**Calculated lattice parameter c and band gap of crystals of space group I-4**

The following table contains calculated lattice parameter c and band gap for 7 crystals of space group I-4. The calculations were done with PBE+D4 in CP2K 2026.2.

```
crystal      c (Å)  band gap (eV)
Tl2CdTe4    12.801            0.0
Ga2CdTe4    11.861            1.1
ZnIn2Se4    11.549            0.9
In4As2PN    11.435            0.0
Li2CdSiSe4  11.115            2.4
Ga4As2PN    10.514            0.4
Al4As2PN    10.373            0.9
```

The band gap decreases monotonically along Al4As2PN 0.9 eV, Ga4As2PN 0.4 eV, In4As2PN 0.0 eV, where only one element changes down a group. For these crystals, knowing the lattice parameter c says little about the band gap.

These calculations do not show whether all of these crystals can be made. Some of them exist only on paper.